**Crystals that contain lanthanum: effective electron mass, volume per atom and effective hole mass**

The numbers in this table are calculated, not measured: effective electron mass, volume per atom and effective hole mass for 13 crystals that contain lanthanum, from r2SCAN runs in VASP 6.6.1. Mean atomic mass is worked out from the formula, not computed in the runs.

```
crystal                electron mass (mₑ)  mean atomic mass (u)  volume per atom (Å³)  hole mass (mₑ)
Li2LaAlO4 (C2/m)                     0.56                  30.5                12.631            1.34
Na2La2Si3O10 (I4/mmm)                1.22                  33.4                10.731            1.28
LaYAl2O6 (P4/mmm)                    0.51                  37.8                10.407            1.52
La2Sc8AlInN12 (C2/m)                 0.41                  39.5                12.573            0.51
LaAl2SbO6 (I-42m)                    0.30                  41.1                10.646            0.97
LaYSc2O6 (P4/mmm)                    0.63                  41.4                13.041            0.73
Li3LaAsP (P3m1)                      0.34                  44.3                18.585            0.40
La2MgTiO6 (R-3)                      2.32                  44.6                12.130            1.11
LaSc2SbO6 (R32)                      0.47                  44.7                13.124            1.68
LaAl2BiO6 (P4/nbm)                   0.59                  49.8                10.793            1.06
La2TaAlO7 (Cmmm)                     0.33                  54.3                14.256            1.41
LaLuO3 (P-6m2)                       0.53                  72.4                20.042            1.79
La2Se2S (P-3m1)                      0.59                  93.6                28.898            0.43
```

The effective electron mass runs from 0.30 mₑ for LaAl2SbO6 up to 2.32 mₑ for La2MgTiO6. Sorting by effective electron mass leaves the volume per atom column without any clear trend.